# Calculated maximum zone-centre phonon frequency without LO shift and mean nearest-neighbour distance of crystals of two elements

What follows is a table of 9 crystals of two elements with their maximum zone-centre phonon frequency without LO shift and mean nearest-neighbour distance, each value calculated with PET-OMAD-S in UPET.

```
crystal  structure  max. phonon at Γ, no LO shift (cm⁻¹)  mean nearest-neighbour distance (Å)
Pb2Bi     P6_3/mmc                                  77.3                                 3.28
Hf5Nb         Pmm2                                 145.3                                 2.87
BaTe2       I4/mcm                                 171.2                                 3.05
AlSn       WC type                                 227.3                                 2.90
MgAg          R-3m                                 232.6                                 2.87
Ti5Nb        P-62m                                 280.4                                 2.86
Ta3Al5      P4/mmm                                 323.4                                 2.77
Al2Ni        P-3m1                                 355.7                                 2.45
Si7Ge         Amm2                                 497.1                                 2.36
```

The mean nearest-neighbour distance tends to move opposite to the maximum zone-centre phonon frequency without LO shift, in the sense that crystals whose maximum zone-centre phonon frequency without LO shift is higher mostly have a smaller mean nearest-neighbour distance. Not every pair fits, though. AlSn has a maximum zone-centre phonon frequency without LO shift of 227.3 cm⁻¹ and Hf5Nb one of 145.3 cm⁻¹, so AlSn is the one with the higher maximum zone-centre phonon frequency without LO shift, and still its mean nearest-neighbour distance of 2.90 Å is larger than the 2.87 Å of Hf5Nb. The largest mean nearest-neighbour distance belongs to Pb2Bi and the smallest mean nearest-neighbour distance belongs to Si7Ge, with values of 3.28 Å and 2.36 Å.